## Overview of band gap and ionisation energy in films with (10-10) faces

Below are the band gap and ionisation energy of 14 films with (10-10) faces. All values come from r2SCAN calculations run in the unnamed code.

```
crystal,crystal structure,film,band gap (eV),ionisation energy (eV)
GaIn5N6(10-10),P31m,15.6 Å,0.5,5.34
InN(10-10),wurtzite,6.1 Å,0.8,5.26
BaNaP(10-10),P-62m,20.4 Å,0.9,2.34
Ge(10-10),P6_3/mmc,"6.9 Å, H-capped",1.3,4.63
AlGaInAs3(10-10),–,"7 Å, As at the surface",1.3,5.12
SrNiO3(10-10),P6_3mc,9.3 Å,1.7,4.49
InAs(10-10),wurtzite,3.7 Å,1.7,5.27
AlAs(10-10),wurtzite,6.9 Å,1.9,5.66
AlP(10-10),wurtzite,10.0 Å,2.2,5.92
SiC(10-10),wurtzite,"10.7 Å, H-capped",3.1,5.13
Al5GaN6(10-10),–,"9 Å, Al at the surface",3.3,6.00
SiO2(10-10),P3_121,5.7 Å,4.1,8.96
H4NF(10-10),P6_3mc,11.3 Å,6.4,7.09
SrCa2F6(10-10),P-3m1,13.6 Å,6.5,7.38
```

SrCa2F6(10-10) shows the largest band gap in the table (6.5 eV). The smallest band gap belongs to GaIn5N6(10-10) (0.5 eV). As a rule, the ionisation energy rises as the band gap rises, although individual crystals deviate.

The tendency does not hold for SrNiO3(10-10) and GaIn5N6(10-10). Although SrNiO3(10-10) has a larger band gap (1.7 eV against 0.5 eV), its ionisation energy is lower (4.49 eV against 5.34 eV). The 4 crystals that contain indium have a mean band gap of 1.1 eV, against 3.1 eV for the others.